**Table of lattice parameter b, lattice parameter a and formation energy for crystals of space group Pnnm that contain nitrogen**

Using UPET 0.3.1, the lattice parameter b, lattice parameter a and formation energy of 8 crystals of space group Pnnm that contain nitrogen were calculated with PET-MAD-S 1.6. The results are tabulated below.

```
crystal  b (Å)  a (Å)  formation energy (eV/atom)
TiMoN2   5.509  4.981                      -1.164
HfMoN2   5.698  5.128                      -1.121
ZrMoN2   5.743  5.153                      -1.090
SiN      7.275  4.779                      -0.974
VMoN2    5.497  4.868                      -0.864
TaMoN2   5.806  4.961                      -0.838
WMoN2    5.739  4.907                      -0.408
CN       5.275  3.948                       0.323
```

ZrMoN2 shows the largest lattice parameter a of the table and CN the smallest. In general, the lattice parameter a is smaller where the formation energy is higher.

Not all crystals follow this pattern. For ZrMoN2, the formation energy is -1.090 eV/atom and thus higher than the -1.164 eV/atom of TiMoN2, while the lattice parameter a of ZrMoN2 (5.153 Å) is larger than that of TiMoN2 (4.981 Å). No monotonic trend in lattice parameter a is found down the group in the series TiMoN2 4.981 Å, ZrMoN2 5.153 Å, HfMoN2 5.128 Å, in which only one element is varied.